Calculated mean nearest-neighbour distance, ionisation energy and band gap for films with (110) faces

We calculated mean nearest-neighbour distance, ionisation energy and band gap for 6 films with (110) faces. The method was PBEsol and the program was VASP 6.6.1. The results are collected in the table below.

| crystal | crystal structure | film | mean nearest-neighbour distance (Å) | ionisation energy (eV) | band gap (eV) |
|---|---|---|---|---|---|
| Al2AsP(110) | – | 8 Å, P at the surface | 2.372 | 5.543 | 1.13 |
| TiO2(110) | I4_1/amd | 10.7 Å | 1.841 | 6.904 | 2.40 |
| Li2SiO3(110) | Cmc2_1 | 9.3 Å | 1.702 | 5.825 | 4.35 |
| CaV2O6(110) | C2/m | 6.8 Å | 1.752 | 7.525 | 2.86 |
| AlSb(110) | – | 9 Å, Sb at the surface | 2.658 | 4.871 | 0.62 |
| Mg2Cd3O5(110) | – | 9 Å, Mg at the surface | 2.044 | 5.384 | 0.93 |

The largest band gap in this set belongs to Li2SiO3(110), and the smallest band gap belongs to AlSb(110). Their values are 4.35 eV and 0.62 eV. Most crystals with a larger band gap have a smaller mean nearest-neighbour distance. This is a tendency, not a strict rule. The tendency does not hold everywhere. Take Al2AsP(110) and Mg2Cd3O5(110). The band gap of Al2AsP(110) is 1.13 eV and that of Mg2Cd3O5(110) is 0.93 eV, so Al2AsP(110) has the larger band gap. Even so, the mean nearest-neighbour distance of Al2AsP(110) is larger than that of Mg2Cd3O5(110), 2.372 Å compared with 2.044 Å.